The table lists 17 point defects in crystals that contain gallium with their outward shift of the neighbours and maximum shift of a host atom, all calculated with PET-OMAD-S+D3(BJ) in UPET.

<table>
<tr><th>crystal</th><th>crystal structure</th><th>defect</th><th>mean outward shift of neighbours (Å)</th><th>max. shift of a host atom (Å)</th></tr>
<tr><td>GaInN2</td><td>R3m</td><td>In-on-Ga antisite, cell of 28 atoms</td><td>0.16</td><td>0.16</td></tr>
<tr><td>Ga4Te3S</td><td>P3m1</td><td>Te-on-S antisite, −2% biaxial strain in the (0001) plane, cell of 32 atoms</td><td>0.15</td><td>0.15</td></tr>
<tr><td>GaCuSe2</td><td>I-42d</td><td>Ga-on-Cu antisite, cell of 32 atoms</td><td>0.09</td><td>0.13</td></tr>
<tr><td>YSc4GaN6</td><td>P2/m</td><td>N vacancy (site 1 of 4), cell of 23 atoms</td><td>0.04</td><td>0.21</td></tr>
<tr><td>AlGa6P4N3</td><td>R3m</td><td>Al-on-Ga antisite (site 2 of 6), cell of 42 atoms</td><td>0.01</td><td>0.03</td></tr>
<tr><td>Al3Ga2Sb5</td><td>R3m</td><td>Ga-on-Al antisite (site 1 of 3), cell of 30 atoms</td><td>−0.01</td><td>0.01</td></tr>
<tr><td>Ga5As4P</td><td>Imm2</td><td>Ga-on-As antisite (site 1 of 2), cell of 30 atoms</td><td>−0.02</td><td>0.06</td></tr>
<tr><td>GaIn2N3</td><td>Pm</td><td>N vacancy (site 4 of 6), cell of 23 atoms</td><td>−0.02</td><td>0.21</td></tr>
<tr><td>GaInS2</td><td>P-3m1</td><td>Ga-on-In antisite, +0.75% biaxial strain in the (0001) plane, cell of 32 atoms</td><td>−0.15</td><td>0.17</td></tr>
<tr><td>Ga3AlAs4</td><td>P3m1</td><td>Ga vacancy (site 3 of 3), cell of 31 atoms</td><td>−0.23</td><td>0.37</td></tr>
<tr><td>AlGa2As3</td><td>Cmc2_1</td><td>Ga vacancy (site 1 of 2), cell of 23 atoms</td><td>−0.25</td><td>0.36</td></tr>
<tr><td>AlGa2AsP2</td><td>P3m1</td><td>As vacancy, cell of 23 atoms</td><td>−0.25</td><td>0.28</td></tr>
<tr><td>GaB3SbAs3</td><td>Pmm2</td><td>B-on-As antisite (site 2 of 3), cell of 32 atoms</td><td>−0.31</td><td>0.36</td></tr>
<tr><td>GaSe</td><td>R3m</td><td>Ga vacancy (site 2 of 2), −1.5% biaxial strain in the (0001) plane, cell of 27 atoms</td><td>−0.38</td><td>1.18</td></tr>
<tr><td>GaIn5Se5S</td><td>P3m1</td><td>Se vacancy (site 3 of 5), cell of 35 atoms</td><td>−0.39</td><td>0.40</td></tr>
<tr><td>GaSb</td><td>wurtzite</td><td>Ga vacancy, cell of 35 atoms</td><td>−0.44</td><td>0.45</td></tr>
<tr><td>Ga2SbAs</td><td>P-4m2</td><td>As vacancy, cell of 31 atoms</td><td>−0.52</td><td>0.58</td></tr>
</table>

The maximum shift of a host atom is largest for the Ga vacancy in GaSe (1.18 Å) and smallest for the Ga-on-Al antisite in Al3Ga2Sb5 (0.01 Å). As a tendency, the crystals with the larger maximum shifts of a host atom are those with the smaller outward shifts of the neighbours, with some exceptions. This does not hold for the In-on-Ga antisite in GaInN2 against the Ga-on-Al antisite in Al3Ga2Sb5. With 0.16 Å its maximum shift of a host atom is larger than the 0.01 Å of the Ga-on-Al antisite in Al3Ga2Sb5, but its outward shift of the neighbours is larger: 0.16 Å compared with −0.01 Å. The tendency also breaks for the N vacancy in YSc4GaN6 and the Ga-on-As antisite in Ga5As4P. The maximum shift of a host atom is larger for the N vacancy in YSc4GaN6 (0.21 Å) than for the Ga-on-As antisite in Ga5As4P (0.06 Å), yet the outward shift of the neighbours is larger for the N vacancy in YSc4GaN6 (0.04 Å) than for the Ga-on-As antisite in Ga5As4P (−0.02 Å). The 3 crystals that contain selenium have a mean maximum shift of a host atom of 0.57 Å, the others one of 0.24 Å.